**Density, band gap and lattice parameter a of crystals of space group Pmma that contain nitrogen**

All values below are calculated results, not measurements: density, band gap and lattice parameter a of 6 crystals of space group Pmma that contain nitrogen, obtained with PBEsol using VASP.

| crystal | density (g/cm³) | band gap (eV) | a (Å) |
|---|---|---|---|
| LaZrNO2 | 6.470 | 1.310 | 5.961 |
| LaHfNO2 | 8.740 | 1.272 | 5.902 |
| LaTiNO2 | 6.406 | 0.725 | 5.583 |
| NbMoN2 | 8.838 | 0.000 | 5.714 |
| NbWCN | 12.170 | 0.000 | 5.485 |
| LaGeNO2 | 7.525 | 0.000 | 5.467 |

Lattice parameter a ranges from 5.467 Å for LaGeNO2 to 5.961 Å for LaZrNO2. There is a positive tendency between band gap and lattice parameter a. Where the band gap is larger, the lattice parameter a is mostly larger too. The tendency breaks for LaTiNO2 and NbMoN2. Although the band gap of LaTiNO2 (0.725 eV) is larger than that of NbMoN2 (0.000 eV), the lattice parameter a of LaTiNO2 (5.583 Å) is smaller than that of NbMoN2 (5.714 Å).